### Summary of band gaps for crystals of space group Cm

We calculated the band gaps of 7 crystals of space group Cm with PBE, using Quantum ESPRESSO, and the results are given below. Structural relaxation had been done separately, with PBEsol. The mean atomic mass came from the formula, not from the calculations. With PBE, calculated band gaps tend to come out smaller than measured values.

<table>
<tr><th>crystal</th><th>mean atomic mass (u)</th><th>band gap (eV)</th></tr>
<tr><td>Si3Ge3SnC</td><td>54.11</td><td>0.000</td></tr>
<tr><td>Ti2FeSeS3</td><td>46.68</td><td>0.000</td></tr>
<tr><td>Hg10TeSe8S</td><td>139.87</td><td>0.000</td></tr>
<tr><td>ScGa2In3As6</td><td>81.53</td><td>0.238</td></tr>
<tr><td>AlIn3AsP3</td><td>67.41</td><td>0.947</td></tr>
<tr><td>Ga5InN6</td><td>45.62</td><td>1.301</td></tr>
<tr><td>ZrHf2Pb3O9</td><td>80.92</td><td>3.101</td></tr>
</table>

The mean atomic mass and the band gap did not appear to be related in any clear way here. A close match in mean atomic mass between ScGa2In3As6 and ZrHf2Pb3O9, 81.53 u and 80.92 u, did not carry over to the band gap, which was 0.238 eV and 3.101 eV.